### Formation energy and degree of spin polarisation near the Fermi level for a set of crystals that contain cobalt

For 10 crystals that contain cobalt, we calculated the formation energy and degree of spin polarisation near the Fermi level with PBEsol, using VASP 6.6.1. The results are collected in the table.

| crystal | structure | formation energy (eV/atom) | degree of spin polarisation (%) |
|---|---|---|---|
| VCoAs2 | Pmn2_1 | −0.39 | 2.7 |
| Co3Ir4Ru | P2 | 0.06 | 4.8 |
| Fe3Co5 | P3m1 | 0.05 | 13.8 |
| Ti3AlCo4 | Im-3m | −0.49 | 23.5 |
| Fe4Co4CO | Pmmm | −0.04 | 40.8 |
| Co8PdRu | P2/m | 0.10 | 42.3 |
| NdFeCoGe2 | I-4m2 | −0.56 | 63.1 |
| Co3Ni3Cu2 | P4mm | 0.09 | 70.3 |
| Co3Ni4Cu | P2/m | 0.04 | 73.0 |
| BaCo3O4 | Cmmm | −1.26 | 79.2 |

For these crystals, knowing the formation energy tells you little about the degree of spin polarisation near the Fermi level.